Listed are 13 crystals of space group P6_3/mmc that contain carbon with their formation energy and lattice parameter a, as calculated with r2SCAN in the unnamed code.

```
crystal    formation energy (eV/atom)  a (Å)
Ti3GaC2                         −0.97  3.078
Ti2GaC                          −0.89  3.068
Zr3C2                           −0.88  3.324
Hf2GaC                          −0.87  3.280
Zr2GaC                          −0.87  3.333
TiTa2AlC2                       −0.81  3.082
Hf3Al3C5                        −0.76  3.319
Hf2Al3C4                        −0.67  3.324
Ti2Al3C4                        −0.57  3.241
Nb3Al3C5                        −0.43  3.256
Mo3SiC2                         −0.03  3.093
InBC                             0.38  2.837
ReC2                             1.38  3.167
```

The highest formation energy, 1.38 eV/atom, belongs to ReC2, the lowest, −0.97 eV/atom, to Ti3GaC2. Across the table, formation energy does not follow lattice parameter a in any evident way. For the 4 crystals that contain gallium, the mean formation energy is −0.90 eV/atom, against −0.27 eV/atom for the others.